## Lattice parameter a and formation energy of crystals of space group P3m1 that contain carbon

Consider the 12 crystals of space group P3m1 that contain carbon in the table below, whose lattice parameter a and formation energy have been obtained from PET-OMAD-S calculations run in UPET. Unlike the other columns, the mean atomic mass needs no calculation of this kind, since it follows from the formula.

| crystal | mean atomic mass (u) | a (Å) | formation energy (eV/atom) |
|---|---|---|---|
| VAlC2 | 25.49 | 3.397 | 0.1515 |
| TiSiGeC | 40.15 | 3.629 | −0.0113 |
| SiSnC2 | 42.70 | 3.318 | 0.4075 |
| Ta2VSi3C6 | 47.43 | 3.188 | 0.0336 |
| NbMoCN | 53.72 | 2.915 | −0.6955 |
| Ge7C | 65.05 | 3.810 | 0.3192 |
| Hf3Ti3C4 | 72.71 | 3.164 | −0.7442 |
| TiTa4WC6 | 85.63 | 3.117 | −0.6069 |
| Zr2TaGe2C | 86.78 | 3.193 | 0.1327 |
| ZrTa4WC6 | 89.24 | 3.159 | −0.6090 |
| HfTa4WC6 | 96.52 | 3.155 | −0.6165 |
| TaWC | 125.60 | 3.066 | −0.3742 |

The formation energy and the lattice parameter a tend to rise together: where the formation energy is higher, the lattice parameter a is usually larger too. TaWC and Hf3Ti3C4 go against this tendency. TaWC has the higher formation energy (−0.3742 eV/atom against −0.7442 eV/atom), yet its lattice parameter a is smaller: 3.066 Å against 3.164 Å. We find another departure from the pattern in SiSnC2 and TiSiGeC. With 0.4075 eV/atom, the formation energy of SiSnC2 is higher than the −0.0113 eV/atom of TiSiGeC, and yet the lattice parameter a of SiSnC2, 3.318 Å, is smaller than that of TiSiGeC, 3.629 Å. No steady trend in the lattice parameter a appears in the series TiTa4WC6 3.117 Å, ZrTa4WC6 3.159 Å, HfTa4WC6 3.155 Å, even though only one element descends its group of the periodic table. The 3 crystals that contain germanium have a mean lattice parameter a of 3.544 Å, while the others average 3.164 Å.